For 14 crystals that contain gallium, minimum direct gaps were calculated with r2SCAN+D3(BJ) using GPAW and are tabulated below. Geometries come from a prior relaxation with PBE. Unlike the other columns, the mean atomic mass is taken from the formula.

```
crystal             mean atomic mass (u)  minimum direct gap (eV)
BaLiGaF6 (P312)                       36                     6.94
K4LiGaF8 (C2/m)                       28                     5.40
LiGaF4 (R-3m)                         25                     5.35
BaGaAgF6 (P312)                       48                     3.15
GaN (wurtzite)                        42                     2.26
GaP (R-3m)                            50                     1.54
GaBiO4 (P3_121)                       57                     1.46
Ga2Se3 (Cc)                           75                     1.42
Al2GaP2N (I-4m2)                      33                     0.79
GaInN2 (Pmn2_1)                       53                     0.66
Ga3InAs3P (Pmm2)                      72                     0.66
GaInAsP (P3m1)                        73                     0.53
Ga5InAs6 (Cm)                         76                     0.35
GaSb (zinc blende)                    96                     0.15
```

On the whole, the mean atomic mass is lower where the minimum direct gap is larger. The trend does not hold for BaGaAgF6 and Al2GaP2N. BaGaAgF6 has the larger minimum direct gap, 3.15 eV against 0.79 eV, but its mean atomic mass is higher, 48 u against 33 u. Ga2Se3 and GaInN2 also depart from the tendency: the minimum direct gap of Ga2Se3 is larger (1.42 eV against 0.66 eV), but its mean atomic mass is higher (75 u against 53 u). Some of these crystals exist only on paper, and calculations of this kind do not show which can be made.